Here are 8 sheets that contain lead. For each I give the ionisation energy, electron affinity and band gap as I calculated them at the HSE06@PBE level with GPAW. Before these calculations I had relaxed the crystal structures with rev-vdW-DF2.

| crystal | form | ionisation energy (eV) | electron affinity (eV) | band gap (eV) |
|---|---|---|---|---|
| GePbO2 | 2 layers | 5.20 | 2.35 | 2.8 |
| PbC2O4 | single layer | 6.96 | 2.36 | 4.6 |
| SnPb2O3 | 2 layers | 4.52 | 2.51 | 2.0 |
| Sn2PbO3 | 2 layers | 4.98 | 2.87 | 2.1 |
| CdPbBr4 | single layer | 7.34 | 3.52 | 3.8 |
| PbI2 | 2 layers | 6.66 | 3.59 | 3.1 |
| PbBr2 | 4 layers | 7.41 | 4.05 | 3.4 |
| PbBrF | 2 layers | 7.76 | 4.06 | 3.7 |

Of all the crystals here, PbBrF has the largest electron affinity, 4.06 eV, and GePbO2 the smallest electron affinity, 2.35 eV. I see a general trend: a higher ionisation energy usually comes with a larger electron affinity. Compare GePbO2 with SnPb2O3. The ionisation energy of GePbO2 is 5.20 eV, that of SnPb2O3 4.52 eV, but the electron affinity of GePbO2, 2.35 eV, is smaller than that of SnPb2O3, 2.51 eV. PbC2O4 is another exception: its ionisation energy is higher than that of Sn2PbO3 (6.96 eV against 4.98 eV), yet its electron affinity is smaller (2.36 eV against 2.87 eV). I averaged the electron affinity separately: 2.52 eV for the 4 crystals that contain oxygen, and 3.80 eV for the rest.